This table holds electron affinity, band gap and layer spacing of 12 sheets that contain sulfur, each computed with rVV10 using the unnamed plane-wave code.

```
crystal                    form  electron affinity (eV)  band gap (eV)  layer spacing (Å)
ZrHf2Se4S2             2 layers                    5.18           0.67              6.124
GaS                    3 layers                    4.48           1.40              7.750
SiS2                   3 layers                    5.27           1.34              5.840
SnS2                   4 layers                    5.54           1.18              5.848
ZrS3                   2 layers                    4.98           1.18              9.001
HfSn3S8                2 layers                    6.06           0.75              5.867
AgBP2S6                3 layers                    4.69           1.12              6.388
As2Te2S     parallel, Te over S                    4.40           0.68              9.716
V2Pd3S8                2 layers                    5.44           1.26              6.612
Hf2TiSe4S2             2 layers                    5.49           0.18              6.069
Nb2S5                  2 layers                    5.90           0.79              5.947
Sn3Se3S                2 layers                    4.78           0.24              8.882
```

Of all entries, HfSn3S8 has the largest electron affinity at 6.06 eV, while As2Te2S has the smallest at 4.40 eV. As a rule, though not without exceptions, a crystal with a larger layer spacing has a smaller electron affinity. The comparison between Nb2S5 and SiS2 breaks the pattern. The layer spacing is 5.947 Å for Nb2S5 and 5.840 Å for SiS2, but the electron affinity of Nb2S5, 5.90 eV, is larger than the 5.27 eV found for SiS2.